The table lists the minimum direct gap, ionisation energy and electron affinity of 14 films that contain oxygen, calculated with optB86b-vdW in VASP. The structures used here are those obtained from an earlier relaxation with PBE.

```
crystal          crystal structure    film  minimum direct gap (eV)  ionisation energy (eV)  electron affinity (eV)
SrCuO2(001)                   Cmcm   4.0 Å                     0.50                   4.423                    4.05
HfGeO4(100)                   Cmmm   9.8 Å                     0.58                   7.916                    7.33
In2Ge2O7(110)                 C2/m  16.0 Å                     1.59                   7.548                    6.13
GeO2(0001)                  P3_221   5.8 Å                     1.86                   8.293                    6.45
Ta2O5(010)                    Pmmn  13.1 Å                     1.99                   5.779                    4.79
TiO2(100)                   rutile   7.0 Å                     2.03                   7.942                    5.91
SiO2(100)                 P4_12_12  10.2 Å                     2.14                   7.319                    5.18
Y2O3(0001)                    R-3c  10.1 Å                     2.14                   3.715                    1.72
La2SO2(11-20)                P-3m1   8.1 Å                     2.51                   4.393                    2.02
ZnBeO2(11-20)                 P3m1   4.5 Å                     2.63                   6.386                    3.80
NbAlO4(010)                   Cmmm   6.6 Å                     2.89                   7.249                    4.36
LaTiTaO6(11-20)               P312  10.5 Å                     2.91                   6.903                    4.09
TiSiO4(010)                 Pmn2_1   9.0 Å                     3.07                   7.763                    4.93
Al2O3(0001)                   R-3c   8.8 Å                     4.56                   6.785                    2.25
```

The table shows a tendency for electron affinity and ionisation energy to increase together: where the electron affinity is larger, the ionisation energy is mostly higher. The tendency does not hold for SrCuO2(001) and Al2O3(0001). Although SrCuO2(001) has a larger electron affinity (4.05 eV, against 2.25 eV for Al2O3(0001)), its ionisation energy of 4.423 eV is lower than the 6.785 eV of Al2O3(0001).

Of the crystals listed, 3 contain germanium. Their mean electron affinity is 6.64 eV, while that of the others is 3.92 eV. The electron affinity ranges from 1.72 eV for Y2O3(0001) to 7.33 eV for HfGeO4(100). SrCuO2(001) and LaTiTaO6(11-20) have nearly the same electron affinity (4.05 eV and 4.09 eV) but clearly different values of ionisation energy (4.423 eV and 6.903 eV).